**Crystals that contain gallium: band gap and effective electron mass**

For 10 crystals that contain gallium, I computed the band gap and effective electron mass with CP2K at the PBE+D3(BJ) level, and the results are collected in the following table. The geometry of each crystal comes from a prior relaxation with PBE.

```
crystal       structure  band gap (eV)  electron mass (mₑ)
Ga3AlN4              Pm          2.225                0.20
Al2GaAsN2          P2_1          1.992                0.18
AlGaIn2O6            Cm          1.577                0.22
GaInO3              R32          1.332                0.16
Al3GaInAs3P2         Cm          1.312                0.09
Al2GaInS6            R3          1.155                0.13
Cs3GaP2            C2/c          1.093                0.33
Al2Ga6P7N            Pm          0.737                0.15
GaIn2BiSe6           R3          0.662                0.24
GaIn4P5             R3m          0.348                0.04
```

Across this set, the effective electron mass gives no reliable indication of the band gap.